Tabulated band gaps of crystals that contain lead

The table below lists the band gaps of 16 crystals that contain lead, as calculated with r2SCAN in VASP 6.6.1. The calculations were performed on structures that had been relaxed beforehand with PBE. The mean atomic mass is not a calculated result. It follows directly from the chemical formula.

```
crystal	structure	mean atomic mass (u)	band gap (eV)
Ga2PbO4	Ama2	58.66	3.904
ZrHfPb2O6	P4/mmm	78.01	2.777
CsPbCl3	cubic perovskite	89.29	2.613
PbBiClO2	Cmcm	96.73	2.531
Ba2HfPbO6	Fm-3m	75.63	2.458
HfTi2Pb3O9	P4/mmm	69.32	1.981
Cd4Pb2TeS5	P3m1	96.00	1.133
Pb4Te2SeS	P2/m	149.38	0.894
ZnPbTeSe	R3m	119.79	0.595
Fe2Co4SiPb	R-3m	72.84	0.000
RhPb2	I4/mcm	172.44	0.000
SrPbP	P-6m2	108.60	0.000
GePbO4	Cmmm	57.30	0.000
Si5Sn2Pb	Pm	73.13	0.000
Fe2SnPbO6	P4/mmm	53.36	0.000
Ge3SnPb2	I-4m2	125.17	0.000
```

No clear relation between mean atomic mass and band gap is apparent in this table. Averaged over the 3 crystals that contain hafnium, the band gap is 2.405 eV. For the others, the average is 0.898 eV.